The table lists the mean nearest-neighbour distance and formation energy of 9 crystals that contain strontium. All values come from calculations with HSE06 in the unnamed plane-wave code.

| crystal | mean nearest-neighbour distance (Å) | formation energy (eV/atom) |
|---|---|---|
| SrGa2Ir3 (P6/mmm) | 2.649 | -0.5478 |
| SrGa3Pt (I4mm) | 2.672 | -0.7302 |
| Sr2ZnBiP (P2_1/m) | 2.649 | -0.9367 |
| SrAgBiSe3 (P2_1/m) | 2.843 | -0.9384 |
| SrGa2Pt3 (P6/mmm) | 2.685 | -1.0125 |
| SrWS4 (I4_1/a) | 2.339 | -1.0270 |
| SrCdO2 (P4/mmm) | 2.453 | -1.8575 |
| Sr5TeSe4 (I4/m) | 3.111 | -2.1854 |
| SrGeO3 (cubic perovskite) | 2.056 | -2.2644 |

At -0.5478 eV/atom, the formation energy of SrGa2Ir3 is the highest in the table. The lowest formation energy belongs to SrGeO3, with -2.2644 eV/atom. Knowing the formation energy of a crystal here says little about its mean nearest-neighbour distance. The mean formation energy is -0.7635 eV/atom for the 3 crystals that contain gallium and -1.5349 eV/atom for all other entries.